# Density, formation energy and mean nearest-neighbour distance of crystals of space group R3m from calculation

Below are 14 crystals of space group R3m. Their density, formation energy and mean nearest-neighbour distance come from PET-MAD-S 1.6 calculations carried out in UPET. Only the mean atomic mass is taken from the formula. The other values are calculated.

| crystal | mean atomic mass (u) | density (g/cm³) | formation energy (eV/atom) | mean nearest-neighbour distance (Å) |
|---|---|---|---|---|
| In3Pt2Sn | 142.22 | 10.743 | -0.59 | 2.7660 |
| HfNb3WC5 | 70.11 | 10.307 | -0.62 | 2.2268 |
| HfTiCN | 63.09 | 9.537 | -1.57 | 2.2013 |
| Ag2HN | 57.69 | 7.247 | 0.64 | 1.6564 |
| Ga3In2N5 | 50.88 | 6.488 | -0.37 | 1.9925 |
| InBAs2 | 68.87 | 5.583 | 0.14 | 2.2250 |
| Ge3Sn | 84.15 | 5.348 | 0.05 | 2.5181 |
| Si3Ge2Sn5 | 82.31 | 4.886 | 0.12 | 2.5341 |
| AlB4As5 | 44.48 | 4.812 | -0.06 | 2.1021 |
| K4Ta3NbS12 | 58.84 | 4.202 | -1.24 | 2.5079 |
| AlB3As2P2 | 33.90 | 3.872 | -0.16 | 2.0756 |
| Al3B2As2P3 | 34.53 | 3.228 | -0.31 | 2.1830 |
| MgSiN2 | 20.10 | 3.093 | -1.03 | 1.7798 |
| Al4AsP2N | 32.35 | 2.926 | -0.64 | 2.2058 |

The density ranges from 2.926 g/cm³ for Al4AsP2N to 10.743 g/cm³ for In3Pt2Sn. Comparing any two crystals, the one with the higher mean atomic mass usually has the higher density too. The tendency does not hold for Ge3Sn and HfTiCN. Although Ge3Sn has the higher mean atomic mass, 84.15 u compared with 63.09 u, its density of 5.348 g/cm³ is lower than the 9.537 g/cm³ of HfTiCN. Although the atoms of Ge3Sn are heavier, it is the less dense of the two. Its atoms take up more room: the volume per atom is 26.1 Å³, against 11.0 Å³ for HfTiCN. Density is mean atomic mass over volume per atom, so the volume difference outweighs the mass difference. Averaged over the 3 crystals that contain phosphorus, the density is 3.342 g/cm³. For the remaining crystals the mean is 6.568 g/cm³. The mean atomic mass hardly separates HfNb3WC5 from InBAs2 (70.11 u and 68.87 u), while the density does: 10.307 g/cm³ for HfNb3WC5, 5.583 g/cm³ for InBAs2.